The Poisson's ratio, elastic constant C12 and formation energy tabulated here were calculated for 11 crystals of space group P3m1. The calculations used PET-MAD-S 1.6 and were run in UPET.

```
crystal      Poisson's ratio  C12 (GPa)  formation energy (eV/atom)
Hf2TaNbN4              0.203      146.3                     −1.6099
HfTiTaN3               0.285      129.6                     −1.6480
ScGa5N6                0.298      117.1                     −0.8483
YAl2InN4               0.375       96.4                     −1.0935
PdPtSbAs               0.401       89.8                     −0.3602
Cd4TeSe2S              0.352       37.8                     −0.7109
AlGa3Bi2As2            0.256       36.2                     −0.1871
AlGa2Sb3               0.267       31.2                     −0.2439
MgHg2Te2Se             0.395       30.5                     −0.5358
SiSn2Pb5               0.331       28.5                      0.2388
K2Cd2SbP               0.293       21.1                     −0.3832
```

- In terms of formation energy, SiSn2Pb5 (0.2388 eV/atom) and HfTiTaN3 (−1.6480 eV/atom) mark the two ends of the range.
- As a rule, though not without exceptions, the crystals with a higher elastic constant C12 are those with a lower formation energy.
- AlGa3Bi2As2 and K2Cd2SbP illustrate an exception: the elastic constant C12 of AlGa3Bi2As2 (36.2 GPa) is higher than that of K2Cd2SbP (21.1 GPa), but the formation energy of AlGa3Bi2As2 (−0.1871 eV/atom) is higher than that of K2Cd2SbP (−0.3832 eV/atom).
- PdPtSbAs and MgHg2Te2Se also run against the tendency, in that the higher elastic constant C12 belongs to PdPtSbAs (89.8 GPa, against 30.5 GPa for MgHg2Te2Se), while the formation energy of PdPtSbAs, −0.3602 eV/atom, is higher than the −0.5358 eV/atom found for MgHg2Te2Se.
- Averaged over the 4 crystals that contain nitrogen, the formation energy is −1.2999 eV/atom. For the remaining crystals the average is −0.3118 eV/atom.